Using SevenNet 0.13.0 with SevenNet-0, I calculated the maximum zone-centre phonon frequency without LO shift, elastic constant C33, longitudinal speed of sound and volume per atom of 11 crystals that contain lead, and these are the values.

| crystal | max. phonon at Γ, no LO shift (cm⁻¹) | C33 (GPa) | longitudinal speed of sound (km/s) | volume per atom (Å³) |
|---|---|---|---|---|
| Cd3PbTe4 (R3m) | 141.98 | 50.46 | 2.7 | 38.81 |
| CoHgPb4 (I422) | 154.20 | 83.86 | 2.2 | 25.94 |
| Zn5PbTe6 (P3m1) | 164.89 | 65.35 | 3.0 | 31.87 |
| SnPb4Se3S2 (R-3m) | 196.62 | 59.71 | 3.2 | 28.43 |
| ZnCu2PbS4 (I-42m) | 267.95 | 68.93 | 4.0 | 21.24 |
| CaPt3PbO8 (R3m) | 548.57 | 144.36 | 4.4 | 14.21 |
| BaHf2PbO6 (P4/mmm) | 730.21 | 309.35 | 5.6 | 14.60 |
| CaSn2PbO6 (P4/mmm) | 744.41 | 288.56 | 6.1 | 13.71 |
| Si2PbN4 (I-42d) | 807.62 | 169.31 | 6.0 | 12.21 |
| Li2MgPbP2O8 (P-3) | 1018.53 | 129.10 | 5.5 | 11.20 |
| CsKPbH6O6 (R3) | 3389.22 | 34.66 | 2.8 | 12.59 |

Most crystals with a higher elastic constant C33 also have a higher longitudinal speed of sound. One exception is CoHgPb4: its elastic constant C33 is higher than that of SnPb4Se3S2 (83.86 GPa against 59.71 GPa), yet its longitudinal speed of sound is lower (2.2 km/s against 3.2 km/s). Of all entries, BaHf2PbO6 shows the highest elastic constant C33, at 309.35 GPa, while the lowest elastic constant C33 belongs to CsKPbH6O6, at 34.66 GPa. The 5 crystals that contain oxygen have a mean elastic constant C33 of 181.21 GPa, the others one of 82.94 GPa.